Below are the density of states near the Fermi level and outward shift of the neighbours of 21 point defects in crystals that contain oxygen. All values come from PBEsol calculations run in VASP.

| crystal | crystal structure | defect | DOS within 0.4 eV of the Fermi level (states/eV per atom) | mean outward shift of neighbours (Å) |
|---|---|---|---|---|
| CsO2 | I4/mmm | O vacancy, cell of 23 atoms | 1.71 | −0.63 |
| Nb2CO | R-3m | C vacancy, cell of 27 atoms | 0.29 | −0.11 |
| IrMoO5 | Amm2 | O vacancy (next to 1 Ir and 2 Mo), cell of 27 atoms | 0.31 | −0.10 |
| CoPdO2 | R-3m | O vacancy, cell of 27 atoms | 0.42 | −0.10 |
| Sr2TiNbO6 | P4/mmm | O vacancy (next to 2 Nb), cell of 29 atoms | 0.27 | −0.09 |
| CdO | rock salt | O vacancy, cell of 31 atoms | 0.04 | −0.02 |
| Ti2NO | R-3m | N vacancy, cell of 27 atoms | 0.52 | 0.00 |
| Zr2CO | P4/mmm | Zr vacancy (next to 4 C and 2 O), cell of 31 atoms | 0.33 | 0.05 |
| Sc4CCl4O | – | Cl vacancy (site 1 of 2), sheet, cell of 19 atoms | 0.37 | 0.05 |
| CsOs2O6 | Fd-3m | Cs vacancy, cell of 35 atoms | 0.61 | 0.06 |
| LiNb2O4 | Pnnm | O vacancy (4-fold site), cell of 27 atoms | 0.49 | 0.07 |
| TaNbV2O8 | Cmm2 | O vacancy (site 1 of 4), cell of 23 atoms | 0.41 | 0.11 |
| TiNbRu2O8 | Cmm2 | Ru vacancy (site 2 of 2), cell of 23 atoms | 0.50 | 0.11 |
| Hf2NbVO8 | Cmm2 | O vacancy (site 4 of 4), cell of 23 atoms | 0.36 | 0.12 |
| TaNb3O8 | Cmmm | Nb vacancy (site 1 of 2), cell of 23 atoms | 0.21 | 0.13 |
| VCr2O4 | spinel | V vacancy, cell of 27 atoms | 0.31 | 0.13 |
| ZrHfTa2O8 | Pm | Ta vacancy (site 1 of 2), cell of 23 atoms | 0.32 | 0.17 |
| RuPbO4 | P-42_1m | Pb-on-Ru antisite, cell of 24 atoms | 0.41 | 0.19 |
| TaCrO4 | Cmmm | Ta vacancy, cell of 23 atoms | 0.32 | 0.21 |
| AlAuO2 | R-3m | Al vacancy, cell of 27 atoms | 0.27 | 0.21 |
| CdNiO2 | R-3m | Ni vacancy, cell of 27 atoms | 0.35 | 0.28 |

At 1.71 states/eV per atom, the density of states near the Fermi level of the O vacancy in CsO2 is the highest in the table. The lowest is that of the O vacancy in CdO, at 0.04 states/eV per atom. The outward shift of the neighbours and the density of states near the Fermi level show no clear relation in this table.